Here we report calculated density and lattice parameter a for 9 crystals of space group P-31c. All values come from r2SCAN calculations run in VASP.

| crystal | density (g/cm³) | a (Å) |
|---|---|---|
| LiGaPdH6 | 4.17 | 4.62 |
| LiGaPdF6 | 4.84 | 5.07 |
| LaCrTeO6 | 5.72 | 5.17 |
| Ag5HgSbO6 | 8.43 | 5.94 |
| LiGaNiCl6 | 3.35 | 6.04 |
| LiGaPdCl6 | 3.64 | 6.13 |
| LiGaPtCl6 | 4.45 | 6.13 |
| SrGeTeS6 | 3.55 | 6.27 |
| Ti2Te3 | 6.27 | 6.80 |

In this table, the lattice parameter a shows no clear dependence on the density. Of the crystals listed, 3 contain palladium. Their lattice parameter a averages 5.27 Å, against 6.06 Å for the remaining ones. Looking at the lattice parameter a, the largest value belongs to Ti2Te3 (6.80 Å) and the smallest to LiGaPdH6 (4.62 Å).